## Computed maximum atomic spin moment and degree of spin polarisation near the Fermi level for a set of crystals of four elements

The table lists the maximum atomic spin moment and degree of spin polarisation near the Fermi level of 6 crystals of four elements, all calculated with PBE+D2 in Quantum ESPRESSO 7.5. The crystal structures had been relaxed with rev-vdW-DF2 before these calculations.

| crystal | structure | max. spin moment of an atom (μB) | degree of spin polarisation (%) |
|---|---|---|---|
| VNiBr2N2 | P-6m2 | 1.2 | 18 |
| VFeBr2N2 | P-6m2 | 3.4 | 56 |
| VGe2SbSe5 | P3m1 | 1.9 | 97 |
| VGe2SbTe5 | P3m1 | 2.1 | 90 |
| Mo2GeSnTe6 | R3 | 1.8 | 73 |
| TiMnSe2Br2 | Pmm2 | 3.9 | 55 |

The highest degree of spin polarisation near the Fermi level belongs to VGe2SbSe5 (97 %), the lowest degree of spin polarisation near the Fermi level to VNiBr2N2 (18 %). The degree of spin polarisation near the Fermi level does not follow the maximum atomic spin moment in any clear way within this set. Among the 3 crystals that contain germanium, the mean degree of spin polarisation near the Fermi level is 87 %. The other crystals give a mean of 43 %.